We start with 8 crystals of space group Cm. Their formation energy, mean nearest-neighbour distance and density were calculated with PBE+D3(BJ) in the unnamed plane-wave code, and the table shows the results. Unlike the other columns, the mean atomic mass needs no calculation of this kind, since it is fixed by the formula.

| crystal | formation energy (eV/atom) | mean nearest-neighbour distance (Å) | density (g/cm³) | mean atomic mass (u) |
|---|---|---|---|---|
| Bi2Sb2Te5Se | -0.20 | 3.003 | 7.218 | 137.8 |
| SnSeICl | -0.44 | 2.749 | 4.625 | 90.0 |
| InSb3Te2Se3S | -0.21 | 2.693 | 5.926 | 100.4 |
| HfSnSe2S2 | -0.97 | 2.605 | 6.026 | 86.5 |
| AlInSe2 | -0.53 | 2.566 | 5.213 | 74.9 |
| Al2Ga4Tl6Se9S3 | -0.34 | 2.552 | 6.070 | 98.6 |
| NbReSe2S2 | -0.85 | 2.444 | 7.398 | 83.5 |
| Ga6Se5S | -0.59 | 2.434 | 4.883 | 70.4 |

- Crystals with a higher mean atomic mass tend to have a larger mean nearest-neighbour distance as well, although the trend is not strict.
- Look at Al2Ga4Tl6Se9S3 and HfSnSe2S2 to see that the rule is not strict: Al2Ga4Tl6Se9S3 has a higher mean atomic mass (98.6 u against 86.5 u), but a smaller mean nearest-neighbour distance (2.552 Å against 2.605 Å).
- At one end of the range is Bi2Sb2Te5Se, whose mean nearest-neighbour distance is largest in the table at 3.003 Å, and at the other end is Ga6Se5S, whose mean nearest-neighbour distance is smallest, at 2.434 Å.